Below are 10 point defects in crystals that contain niobium with their density of states near the Fermi level, maximum shift of a host atom and defect formation energy. The values come from PBEsol calculations run in VASP 6.6.1.

```
crystal      crystal structure                                                defect  DOS within 0.4 eV of the Fermi level (states/eV per atom)  max. shift of a host atom (Å)  defect formation energy (eV)
TiTaNbC3                  P3m1                      N interstitial, cell of 25 atoms                                                      0.302                          0.164                           3.6
NbSi2C3                   P3m1                     Nb interstitial, cell of 25 atoms                                                      0.259                          1.001                           4.1
TiNbAlC                  P-3m1                          Nb vacancy, cell of 31 atoms                                                      0.426                          0.053                           4.5
Nb3CN2                    Immm                     C-on-N antisite, cell of 30 atoms                                                      0.400                          0.065                           1.1
TaNbRu6                 P4/mmm  Ru vacancy (next to 4 Nb and 8 Ru), cell of 31 atoms                                                      1.077                          0.028                           2.6
BaSrNb2O6               P4/mmm                      H interstitial, cell of 31 atoms                                                      0.228                          0.525                           1.4
Nb3C2I                   P-3m1                           C vacancy, cell of 23 atoms                                                      0.435                          0.101                           1.4
TiTa2NbAl12               Pmmm                   Al-on-Ta antisite, cell of 32 atoms                                                      0.301                          0.045                           2.2
NbW3                      Cmmm                    W-on-Nb antisite, cell of 36 atoms                                                      0.449                          0.016                          −0.2
Hf3TiNbC5                  R3m             C vacancy (site 4 of 5), cell of 29 atoms                                                      0.247                          0.089                           1.2
```

The Nb interstitial in NbSi2C3 has the largest maximum shift of a host atom in the table, 1.001 Å. The smallest maximum shift of a host atom belongs to the W-on-Nb antisite in NbW3, at 0.016 Å. Where the density of states near the Fermi level is higher, the maximum shift of a host atom is mostly smaller. The C vacancy in Nb3C2I and the Al-on-Ta antisite in TiTa2NbAl12 go against this. Although the C vacancy in Nb3C2I has the higher density of states near the Fermi level of the two (0.435 states/eV per atom and 0.301 states/eV per atom), its maximum shift of a host atom of 0.101 Å is larger than the 0.045 Å of the Al-on-Ta antisite in TiTa2NbAl12. Each defect is neutral, and its energy assumes that atoms are exchanged with the pure elements.